# Calculated bulk modulus, elastic constant C44 and elastic constant C11 of crystals of space group Pm-3m

Using UPET 0.3.1 with PET-OMat-S, the bulk modulus, elastic constant C44 and elastic constant C11 were calculated for 8 crystals of space group Pm-3m, and the results are gathered in the table. Only the mean atomic mass is not computed here. It is fixed by the formula of each crystal.

```
crystal	bulk modulus (GPa)	C44 (GPa)	C11 (GPa)	mean atomic mass (u)
Mn4P	53	1.28	159.0	50
Ca3AsBr3	35	18.16	80.1	62
ZnIn3Se3S	50	21.68	78.9	85
Ni4N	201	46.36	337.0	50
Sc3PbB	83	60.86	191.3	71
AlFe3H	152	100.25	219.5	39
Zr3TiN4	240	103.05	484.4	47
Ti4CN3	265	160.16	528.3	31
```

The bulk modulus and the elastic constant C11 tend to rise together, with a higher bulk modulus generally accompanied by a higher elastic constant C11. ZnIn3Se3S does not fit this tendency: its bulk modulus is higher than that of Ca3AsBr3 (50 GPa against 35 GPa), yet its elastic constant C11 is lower (78.9 GPa against 80.1 GPa). Splitting the table helps here: the 3 crystals that contain nitrogen average 235 GPa in bulk modulus, the remaining ones 75 GPa.